Here are 9 films that contain oxygen with their band gap, surface energy and work function, calculated with PBEsol using VASP 6.6.1.

```
crystal          crystal structure    film  band gap (eV)  surface energy (J/m²)  work function (eV)
Ba2CuO3(001)                  Immm  19.5 Å           0.00                    0.5               1.732
BaSrRuO4(100)                 I4mm   7.8 Å           0.00                    1.0               2.846
TiVO4(100)                  Pmn2_1   3.7 Å           0.00                    0.4               4.575
Co3Pd2PtO6(100)               C2/m   4.9 Å           0.00                    1.8               4.935
TiNbO4(010)                   Cmmm  10.1 Å           0.00                    0.6               4.241
AgO(101)                  P4_2/mmc   5.6 Å           0.00                    0.5               5.690
NaO2(010)                     Pnnm  11.1 Å           0.00                    0.4               4.784
Y2BiO2(101)                 I4/mmm   3.7 Å           0.00                    0.9               3.475
SrNiO2(001)                   Cmcm   3.7 Å           0.00                    1.0               3.339
```

The work function and the surface energy don't seem to be related in any clear way here.